# Calculated maximum shift of a host atom and defect formation energy of arsenic vacancies in crystals that contain arsenic

The maximum shift of a host atom and defect formation energy were calculated for 8 arsenic vacancies in crystals that contain arsenic. The method is PET-OMat-S. The program is UPET.

| crystal | crystal structure | defect | max. shift of a host atom (Å) | defect formation energy (eV) |
|---|---|---|---|---|
| NiRhAs | P4/nmm | As vacancy, cell of 23 atoms | 0.06 | 2.981 |
| LiMnAs | P4/nmm | As vacancy, cell of 23 atoms | 0.08 | 3.122 |
| Na2LiGaAs2 | Cmce | As vacancy (site 2 of 2), cell of 23 atoms | 0.17 | 2.145 |
| GaInSbAs | P3m1 | As vacancy (next to 1 Ga and 3 In), cell of 31 atoms | 0.35 | 2.121 |
| Al3In3SbAs5 | P3m1 | As vacancy (site 3 of 5), cell of 35 atoms | 0.35 | 2.269 |
| AlInAsP | Pmm2 | As vacancy, cell of 31 atoms | 0.52 | 2.516 |
| Al4SbAs3 | P-42m | As vacancy (site 1 of 2), +1.5% biaxial strain in the (001) plane, cell of 63 atoms | 0.53 | 3.495 |
| Ga5Sb2As3 | Cm | As vacancy (site 1 of 3), cell of 29 atoms | 0.66 | 2.833 |

The defect formation energy ranges from 2.121 eV for the As vacancy in GaInSbAs to 3.495 eV for the As vacancy in Al4SbAs3. There is no clear link between the defect formation energy and the maximum shift of a host atom here. The mean defect formation energy is 2.302 eV for the crystals that contain indium. There are 3 of them. The mean for all other crystals is 2.915 eV.

All defects are neutral. Atoms are exchanged with the pure elements.